The table below lists the bulk modulus, formation energy, lattice parameter a and Young's modulus of 12 crystals of space group P31m that contain nitrogen, all calculated with PET-OMat-S in UPET.

| crystal | bulk modulus (GPa) | formation energy (eV/atom) | a (Å) | Young's modulus (GPa) |
|---|---|---|---|---|
| Ga3InSb2N6 | 101.8 | 0.1106 | 5.7128 | 64.93 |
| In6AsN5 | 101.2 | 0.0617 | 6.4166 | 117.74 |
| AlGa2In9N12 | 127.7 | -0.1198 | 6.0315 | 157.78 |
| Ga6AsN5 | 135.7 | -0.3395 | 5.8172 | 209.95 |
| TaNb2Cr3N6 | 195.9 | -0.6351 | 5.5236 | 109.27 |
| Ta2NbCr3N6 | 195.2 | -0.6526 | 5.5186 | 114.07 |
| ScAl3In2N6 | 149.8 | -0.8895 | 5.7404 | 190.00 |
| ScAl2Ga3N6 | 169.0 | -1.0103 | 5.6261 | 234.60 |
| Ta3Nb2VN6 | 297.1 | -1.1263 | 5.1958 | 421.42 |
| Al6AsN5 | 154.7 | -1.1312 | 5.6816 | 228.95 |
| Sc2Al3InN6 | 152.3 | -1.1870 | 5.7342 | 179.77 |
| Sc3Al2InN6 | 145.6 | -1.2982 | 5.9196 | 161.30 |

A quick scan shows that the lattice parameter a ranges from 5.1958 Å for Ta3Nb2VN6 up to 6.4166 Å for In6AsN5. As a general pattern, the bulk modulus tends to be lower where the lattice parameter a is larger. Some crystals may not follow it. Looking closely, Sc3Al2InN6 and Ga3InSb2N6 do not fit the pattern. The lattice parameter a is 5.9196 Å for Sc3Al2InN6 and 5.7128 Å for Ga3InSb2N6, while the bulk modulus is 145.6 GPa for Sc3Al2InN6 and 101.8 GPa for Ga3InSb2N6, so the bulk modulus of Sc3Al2InN6 is higher. If we average separately, the 3 crystals that contain niobium reach a mean lattice parameter a of 5.4127 Å, and the rest reach 5.8533 Å. Consider the series Al6AsN5 5.6816 Å, Ga6AsN5 5.8172 Å, In6AsN5 6.4166 Å. From one crystal to the next, a single element is replaced by the one below it in the same group, and each time the lattice parameter a increases.